For 6 crystals of three elements we calculated static permittivity, density, minimum optical phonon frequency and electronic permittivity with r2SCAN, using the unnamed code, and collected the results in the table.

```
crystal         structure  static relative permittivity  density (g/cm³)  min. optical phonon at Γ (cm⁻¹)  electronic relative permittivity
RbMgF3   cubic perovskite                           5.8             4.14                           154.90                             2.145
NaInS2             Pna2_1                           7.0             3.11                            51.13                             4.123
MgCdTe2            Pmc2_1                           8.7             4.71                            29.58                             5.973
GeSnSe4               I-4                           9.6             4.62                            50.51                             6.405
BaTiO3                R3m                          39.0             5.94                           170.45                             5.255
Sc2GaN3             P-3m1                          43.8             5.22                           118.06                             8.506
```

BaTiO3 tops the table in density with 5.94 g/cm³, while NaInS2 comes last with 3.11 g/cm³. In most pairs, the crystal with the higher density also has the higher static permittivity. RbMgF3 and NaInS2 go against this. The density is 4.14 g/cm³ for RbMgF3 and 3.11 g/cm³ for NaInS2, while the static permittivity is 5.8 for RbMgF3 and 7.0 for NaInS2, so RbMgF3 has the lower static permittivity despite its higher density.